The following table contains calculated elastic constant C33 and shear modulus for 10 crystals that contain germanium. All calculations used MACE-MPA-0 and were run in MACE 0.3.16.

| crystal | C33 (GPa) | shear modulus (GPa) |
|---|---|---|
| Ge3SnPb2 (I-4m2) | 45 | 13.35 |
| GeO2 (I-42d) | 52 | 19.43 |
| ZnGeCl6 (R-3) | 60 | 10.17 |
| MnGe3TeSe3 (P4/mmm) | 145 | 33.15 |
| TiNiGe (P4/nmm) | 189 | 52.34 |
| LiFe6SiGe3 (R3m) | 196 | 49.68 |
| Si7GeSnC7 (P3m1) | 263 | 85.98 |
| Ti4SiGe (P-6m2) | 282 | 72.40 |
| HfNbSiGeO8 (I-4m2) | 392 | 82.74 |
| Si7GeC8 (P3m1) | 519 | 153.94 |

The values of elastic constant C33 span the interval between 45 GPa, for Ge3SnPb2, and 519 GPa, for Si7GeC8. The elastic constant C33 and the shear modulus are positively correlated in this set, in that a higher elastic constant C33 usually goes together with a higher shear modulus.

ZnGeCl6 and Ge3SnPb2 provide a counterexample. The elastic constant C33 of ZnGeCl6 is higher (60 GPa against 45 GPa), but the shear modulus of ZnGeCl6 is lower (10.17 GPa against 13.35 GPa). A mean elastic constant C33 of 330 GPa is found for the 5 crystals that contain silicon, and a mean of 98 GPa for all others.